This table gathers the volume per atom, longitudinal speed of sound and Poisson's ratio of 9 crystals of space group Cmmm that contain gallium, all computed at the PET-OMat-S level with UPET.

```json
[
  {"crystal": "Ce2GaSb4As", "volume per atom (Å³)": 25.035, "longitudinal speed of sound (km/s)": 3.30, "Poisson's ratio": 0.361},
  {"crystal": "Al3Ga", "volume per atom (Å³)": 16.858, "longitudinal speed of sound (km/s)": 4.80, "Poisson's ratio": 0.389},
  {"crystal": "GaIn3", "volume per atom (Å³)": 25.276, "longitudinal speed of sound (km/s)": 2.73, "Poisson's ratio": 0.420},
  {"crystal": "Ta3ZnGa", "volume per atom (Å³)": 16.699, "longitudinal speed of sound (km/s)": 4.75, "Poisson's ratio": 0.269},
  {"crystal": "Ti2AlGa", "volume per atom (Å³)": 15.976, "longitudinal speed of sound (km/s)": 6.20, "Poisson's ratio": 0.258},
  {"crystal": "Sc4AlGaN6", "volume per atom (Å³)": 10.874, "longitudinal speed of sound (km/s)": 9.11, "Poisson's ratio": 0.208},
  {"crystal": "Sc3GaN4", "volume per atom (Å³)": 11.167, "longitudinal speed of sound (km/s)": 8.50, "Poisson's ratio": 0.242},
  {"crystal": "HfMnGa2", "volume per atom (Å³)": 16.359, "longitudinal speed of sound (km/s)": 3.91, "Poisson's ratio": 0.319},
  {"crystal": "Ta3BeGa", "volume per atom (Å³)": 15.526, "longitudinal speed of sound (km/s)": 4.72, "Poisson's ratio": 0.273}
]
```

Of all the entries, GaIn3 shows the highest Poisson's ratio and Sc4AlGaN6 the lowest: 0.420 against 0.208. As a rule, though not without exceptions, the Poisson's ratio rises with the volume per atom.

The trend fails for Ce2GaSb4As against Al3Ga: Ce2GaSb4As leads in volume per atom (25.035 Å³ against 16.858 Å³), but its Poisson's ratio is lower (0.361 against 0.389). A close match in volume per atom does not guarantee a close match in Poisson's ratio. Al3Ga and Ta3ZnGa lie at 16.858 Å³ and 16.699 Å³ in the one, yet at 0.389 and 0.269 in the other.